# Crystals that contain tantalum: band gap and net spin moment per atom

The values in the table come from PBEsol+U calculations in VASP and give the band gap and net spin moment per atom of 7 crystals that contain tantalum. The crystal structures come from an earlier relaxation with PBEsol. The column for mean atomic mass comes from the formula alone and not from the calculations.

```
crystal     structure  mean atomic mass (u)  band gap (eV)  net moment per atom (μB)
TaVO4            Pnc2                 49.31          1.252                       0.3
TaFePb2O6        Pmma                 74.72          1.203                       0.5
TaFePb2O6        C2/m                 74.72          1.405                       0.5
TaFePb2O6        Pmna                 74.72          0.587                       0.5
TaVSe5           I4mm                 89.54          0.000                       0.1
ErTa          WC type                174.10          0.000                       1.5
NaLaTaFeO6      F-43m                 49.47          1.405                       0.5
```

The 4 crystals that contain iron have a mean band gap of 1.150 eV, the others a mean of 0.417 eV. Where the band gap is larger, the mean atomic mass is mostly lower. The tendency does not hold for TaFePb2O6 (C2/m) and TaVO4. With 1.405 eV against 1.252 eV, TaFePb2O6 (C2/m) has the larger band gap, yet its mean atomic mass is higher: 74.72 u against 49.31 u.